## Calculated volume per atom and minimum optical phonon frequency for crystals of space group P-3m1

The table lists volume per atom and minimum optical phonon frequency for 12 crystals of space group P-3m1, calculated with MACE-MPA-0 in MACE.

| crystal | volume per atom (Å³) | min. optical phonon at Γ (cm⁻¹) |
|---|---|---|
| VMoSe2 | 16.4 | 155.13 |
| TaW2 | 16.7 | 143.26 |
| Al2O3 | 10.1 | 106.01 |
| Mn3Ga2Co6Si | 11.6 | 97.52 |
| Mg2TiO4 | 11.7 | 74.64 |
| PtRu5 | 14.3 | 63.51 |
| CuAu3Sn4 | 22.7 | 36.05 |
| LaBiO3 | 16.2 | 28.76 |
| K3Cr2AgO8 | 17.1 | -34.94 |
| Al2GaIn3O9 | 11.0 | -327.60 |
| Cs2SiSnO4 | 16.9 | -344.30 |
| Sc2BN3 | 9.7 | -528.30 |

Volume per atom ranges from 9.7 Å³ for Sc2BN3 to 22.7 Å³ for CuAu3Sn4. No clear relation between minimum optical phonon frequency and volume per atom is seen in this table. Remark on the phonon table: frequencies below zero stand for imaginary modes, and a structure that has them is not stable in the given form.